The maximum atomic spin moment and band gap on the k-point mesh of 10 crystals of space group Imma appear in the table that follows. They come from calculations with r2SCAN, carried out in VASP. Before these calculations were made, each structure was relaxed using PBE+U. Gaps under 0.1 eV are given as zero. The mean atomic mass is simply worked out from the formula, and so stands apart from the calculated values.

| crystal | mean atomic mass (u) | max. spin moment of an atom (μB) | gap on the k-point mesh (eV) |
|---|---|---|---|
| LiMn2O4 | 26 | 3.76 | 0.34 |
| K2Mn2F7 | 29 | 4.51 | 0.00 |
| CsNiBF6 | 35 | 1.77 | 3.14 |
| MgMnSnO4 | 37 | 4.50 | 1.40 |
| RbCoCuF5 | 38 | 2.86 | 0.00 |
| TiFeAgO4 | 39 | 4.06 | 0.76 |
| CsNi2F5 | 43 | 1.75 | 0.55 |
| CsVAgF6 | 45 | 1.20 | 0.00 |
| RbCrTlF6 | 51 | 2.82 | 0.00 |
| CsNiPtF5 | 60 | 1.74 | 1.19 |

Crystals with a higher mean atomic mass tend, on the whole, to have a smaller maximum atomic spin moment. Compare TiFeAgO4 with CsNiBF6. The mean atomic mass of TiFeAgO4 is higher (39 u against 35 u), while its maximum atomic spin moment is larger (4.06 μB against 1.77 μB). A further case runs against the trend. For MgMnSnO4 the mean atomic mass is 37 u and for LiMn2O4 it is 26 u, so MgMnSnO4 has the higher mean atomic mass. Even so, the maximum atomic spin moment of MgMnSnO4, 4.50 μB, is larger than the 3.76 μB of LiMn2O4.